### Computed distance to the site's neighbours and change in volume per atom of point defects in crystals that contain cadmium

The table below lists the distance to the site's neighbours and change in volume per atom of 10 point defects in crystals that contain cadmium. All values were calculated with PBE in VASP 6.6.1.

| crystal | crystal structure | defect | mean distance to neighbours (Å) | change in volume (%) |
|---|---|---|---|---|
| Mg2Cd4Se3S3 | P-3m1 | I-doped, cell of 36 atoms | 3.0172 | 3.36 |
| Cd2SeS | R-3m | 25% Cl | 2.9000 | 2.39 |
| Cd5Te2Se2S | R3m | 20% In | 2.8933 | 3.25 |
| Zn3Cd2S5 | R3m | 6.67% Sb | 2.6840 | 2.30 |
| CdHgTeS | Pmm2 | 12.5% Au, +2% biaxial strain in the (001) plane | 2.6370 | −0.78 |
| Cd3Hg2Te5 | R3m | As-doped, cell of 30 atoms | 2.6249 | −1.93 |
| HgCdSe2 | P-4m2 | 25% Al, +0.5% biaxial strain in the (001) plane | 2.4946 | −1.29 |
| Zn4CdTeS4 | R3m | Al-doped, cell of 30 atoms | 2.4241 | 1.19 |
| Zn2CdS3 | P3m1 | Cu-doped, cell of 36 atoms | 2.3446 | −0.62 |
| Cd4SeS3 | R3m | N-doped, cell of 32 atoms | 2.2172 | −2.81 |

As a rule, though with some deviations, the crystals whose distance to the site's neighbours is larger are also those whose change in volume per atom is larger. One deviation concerns As-doped Cd3Hg2Te5 and Cu-doped Zn2CdS3. The distance to the site's neighbours is larger for As-doped Cd3Hg2Te5, at 2.6249 Å against 2.3446 Å, but the change in volume per atom of As-doped Cd3Hg2Te5, −1.93 %, is smaller than that of Cu-doped Zn2CdS3, −0.62 %. Among the crystals in the table, 3 contain mercury. Their mean change in volume per atom is −1.33 %, compared with 1.29 % for the remainder. The largest change in volume per atom in the table belongs to I-doped Mg2Cd4Se3S3, with 3.36 %. The smallest change in volume per atom is that of N-doped Cd4SeS3, with −2.81 %.